Calculations with MACE-MPA-0, run in MACE, provide the elastic constant C11, Debye temperature and lattice parameter a of the 16 crystals with the rock-salt structure in the table below.

<table>
<tr><th>crystal</th><th>C11 (GPa)</th><th>elastic Debye temperature (K)</th><th>a (Å)</th></tr>
<tr><td>NbN</td><td>635</td><td>427</td><td>4.45</td></tr>
<tr><td>TiC</td><td>605</td><td>980</td><td>4.33</td></tr>
<tr><td>ZrC</td><td>528</td><td>750</td><td>4.73</td></tr>
<tr><td>TiB</td><td>416</td><td>712</td><td>4.50</td></tr>
<tr><td>YN</td><td>307</td><td>612</td><td>4.92</td></tr>
<tr><td>TiAs</td><td>302</td><td>443</td><td>5.14</td></tr>
<tr><td>ZnO</td><td>242</td><td>490</td><td>4.33</td></tr>
<tr><td>NdS</td><td>199</td><td>286</td><td>5.75</td></tr>
<tr><td>LaS</td><td>188</td><td>300</td><td>5.88</td></tr>
<tr><td>SrO</td><td>167</td><td>431</td><td>5.20</td></tr>
<tr><td>LaSe</td><td>162</td><td>246</td><td>6.10</td></tr>
<tr><td>PbO</td><td>151</td><td>228</td><td>5.27</td></tr>
<tr><td>LaAs</td><td>145</td><td>285</td><td>6.20</td></tr>
<tr><td>LaSb</td><td>119</td><td>228</td><td>6.56</td></tr>
<tr><td>BaO</td><td>114</td><td>287</td><td>5.59</td></tr>
<tr><td>LiI</td><td>31</td><td>190</td><td>6.05</td></tr>
</table>

As a rule, the elastic constant C11 is higher where the Debye temperature is higher. Compare YN with NbN: the Debye temperature is 612 K for YN and 427 K for NbN, while the elastic constant C11 is 307 GPa and 635 GPa. So the crystal with the higher Debye temperature here has the lower elastic constant C11. The comparison of BaO with LaSe shows the same kind of departure. With 287 K against 246 K, BaO has the higher Debye temperature, but its elastic constant C11 of 114 GPa is lower than that of LaSe, which is 162 GPa.